### Table of elastic constant C11, Young's modulus and formation energy for crystals of space group Pm-3n that contain molybdenum

Listed below are 6 crystals of space group Pm-3n that contain molybdenum with their elastic constant C11, Young's modulus and formation energy, as obtained from PBEsol calculations in the unnamed plane-wave code.

```
crystal  C11 (GPa)  Young's modulus (GPa)  formation energy (eV/atom)
AgMo3       441.07                 185.44                       0.366
NiMo3       511.63                 304.28                       0.022
TiMo3       425.08                 190.70                      -0.001
RhMo3       516.51                 285.50                      -0.012
Mo3Ge       469.79                 332.85                      -0.204
Mo3Si       501.99                 356.85                      -0.377
```

A higher formation energy mostly goes with a lower Young's modulus in this set. An exception is NiMo3: its formation energy is higher than that of TiMo3 (0.022 eV/atom against -0.001 eV/atom), but its Young's modulus is higher (304.28 GPa against 190.70 GPa).